Given below: longitudinal speed of sound and maximum zone-centre phonon frequency without LO shift of 14 crystals that contain titanium. All values were calculated with PET-OMAD-S, using UPET 0.3.1.

```
crystal            longitudinal speed of sound (km/s)  max. phonon at Γ, no LO shift (cm⁻¹)
SrTiB4C4 (P4/m)                                   8.8                                1375.6
TiAlC2 (R-3m)                                     9.7                                 720.2
HfTi2C3 (I4/mmm)                                  7.6                                 680.9
Ti5NbC3 (P31m)                                    6.7                                 667.3
HfTi3N2 (Amm2)                                    6.9                                 620.2
HfTiVN3 (P3m1)                                    7.0                                 600.9
TiNiRuSi2 (I-4m2)                                 6.4                                 557.5
ZrTiN2 (R-3m)                                     8.0                                 536.1
Ti3W3Si4 (Amm2)                                   6.1                                 486.8
TiSi (Cmcm)                                       7.7                                 456.1
TiTaSi2 (P-6m2)                                   5.7                                 429.7
TiPtSi2 (Pmn2_1)                                  5.2                                 383.5
TiAlW2 (P4/mmm)                                   4.7                                 358.1
Ti2TaBi (P4/mmm)                                  3.9                                 218.5
```

Of all entries, SrTiB4C4 has the highest maximum zone-centre phonon frequency without LO shift and Ti2TaBi the lowest: 1375.6 cm⁻¹ and 218.5 cm⁻¹. In most cases, the crystal with the higher maximum zone-centre phonon frequency without LO shift also has the higher longitudinal speed of sound. Counterexample: Ti5NbC3 and ZrTiN2. Maximum zone-centre phonon frequency without LO shift: 667.3 cm⁻¹ and 536.1 cm⁻¹. Longitudinal speed of sound: 6.7 km/s and 8.0 km/s. So Ti5NbC3 has the higher maximum zone-centre phonon frequency without LO shift and yet the lower longitudinal speed of sound.